## Crystals of space group I-42m that contain nitrogen: calculated band gap and lattice parameter c

This table collects r2SCAN results for the band gap and lattice parameter c of 9 crystals of space group I-42m that contain nitrogen. I performed the calculations with the unnamed code.

```
crystal	band gap (eV)	c (Å)
ZnGa2GeN4	2.1	8.87
ZnGa2SnN4	1.1	9.32
Ga4CN2O	2.0	9.20
MgGa2SiN4	3.3	8.50
In4CN2O	0.0	10.24
Al4CN2O	2.5	8.96
ZnGa2SiN4	3.0	8.62
HfZnGa2N4	2.6	9.45
BeAl2SiN4	4.0	8.45
```

I observe a tendency for the band gap to decrease as the lattice parameter c increases, with some exceptions. Compare HfZnGa2N4 and ZnGa2GeN4. The lattice parameter c of HfZnGa2N4 is larger (9.45 Å against 8.87 Å), but its band gap is larger (2.6 eV against 2.1 eV), contrary to the tendency. Averaged over the 3 crystals that contain silicon, the band gap is 3.4 eV. The remaining crystals average 1.7 eV.